Properties of crystals that contain magnesium: formation energy and band gap

The table below lists the formation energy and band gap of 9 crystals that contain magnesium, calculated with PBEsol in GPAW 26.7.0. As a quantity determined by the formula, the mean atomic mass is not among the calculated results.

```
crystal         structure  mean atomic mass (u)  formation energy (eV/atom)  band gap (eV)
Mg2Zn2OF6            Pmmn                 28.12                      -2.713            3.7
Mg3ZnSi2Sn2O12         R3                 31.19                      -2.310            3.1
Mg6Te2SeS3           P3m1                 48.02                      -1.148            1.4
Mg2PI                 R3m                 51.62                      -0.666            1.0
Mg4InSb              R-3m                 55.63                      -0.177            0.0
NaMgGa8              C2/m                 60.51                      -0.095            0.0
BaMgAgN             F-43m                 70.88                       0.412            0.0
Mg2Zn2CdTe5            Pm                 92.98                      -0.545            1.2
MgAg2SiTe4           Ama2                 97.32                      -0.129            0.0
```

Across the table, the band gap is usually smaller where the formation energy is higher. Against this tendency, the band gap of Mg2Zn2CdTe5 is larger than that of Mg2PI, 1.2 eV as opposed to 1.0 eV, even though Mg2Zn2CdTe5 has the higher formation energy of the two (-0.545 eV/atom as opposed to -0.666 eV/atom).

Averaged over the 3 crystals that contain zinc, the formation energy is -1.856 eV/atom. The remaining crystals give a mean of -0.300 eV/atom. The highest formation energy belongs to BaMgAgN (0.412 eV/atom), the lowest to Mg2Zn2OF6 (-2.713 eV/atom).